Calculations with mBJ in VASP were carried out for 7 crystals of space group R32 that contain oxygen, and the resulting minimum direct gap and effective hole mass are tabulated below. Relaxation of the crystal structures had been carried out with r2SCAN in advance.

| crystal | minimum direct gap (eV) | hole mass (mₑ) |
|---|---|---|
| CaZrIn2O6 | 4.3 | 1.701 |
| SrAl2SnO6 | 2.0 | 2.300 |
| ScInO3 | 5.0 | 1.711 |
| SrAl2PbO6 | 0.6 | 2.415 |
| LaSc2SbO6 | 1.6 | 1.624 |
| ZrIn2PbO6 | 3.0 | 2.436 |
| SrTiAl2O6 | 2.3 | 1.541 |

Among the crystals listed, the minimum direct gap is largest for ScInO3 at 5.0 eV and smallest for SrAl2PbO6 at 0.6 eV. Sorting by the minimum direct gap does not bring the effective hole mass into any recognisable order. A mean minimum direct gap of 4.1 eV is found for the 3 crystals that contain indium, compared with 1.6 eV for the rest. The calculations do not indicate whether each crystal can be made, and some of those listed exist only on paper.